Calculated band gaps: crystals that contain magnesium

For 13 crystals that contain magnesium, we calculated the band gaps with HSE06, using VASP. The results are collected in the table. For the structure relaxation, PBE+D3(BJ) was used, which is not the method behind the values shown here. You do not need a calculation for the mean atomic mass: it is determined by the formula alone.

```
crystal	band gap (eV)	mean atomic mass (u)
MgB2F8 (P-3m1)	10.5	18.0
MgO (P4/nmm)	3.2	20.2
MgTiO3 (P4mm)	4.7	24.0
MgCl2 (Ibam)	6.4	31.7
MgZnCl4 (P2/m)	5.9	38.6
Mg2BrCl3 (C2/m)	6.5	39.1
MgHgS10 (C2/m)	0.8	45.5
Mg2AsBr (R3m)	0.8	50.9
Mg2AsBr (P3m1)	0.3	50.9
MgSn3O4 (Pmm2)	0.9	55.6
Mg2SiSe6S (R3)	1.7	58.3
MgGeBr6 (R3)	2.5	72.0
MgHgTe10 (C2/m)	0.0	125.1
```

With 10.5 eV, the band gap of MgB2F8 is the largest in this table. The band gap of MgHgTe10, 0.0 eV, is the smallest. Crystals with a larger band gap tend to have a lower mean atomic mass. One exception is Mg2BrCl3, whose band gap of 6.5 eV is larger than the 3.2 eV of MgO, whilst its mean atomic mass, 39.1 u, is higher than 20.2 u. If you split the table into the 3 crystals that contain chlorine and the rest, the mean band gap is 6.3 eV for the first group and 2.5 eV for the second.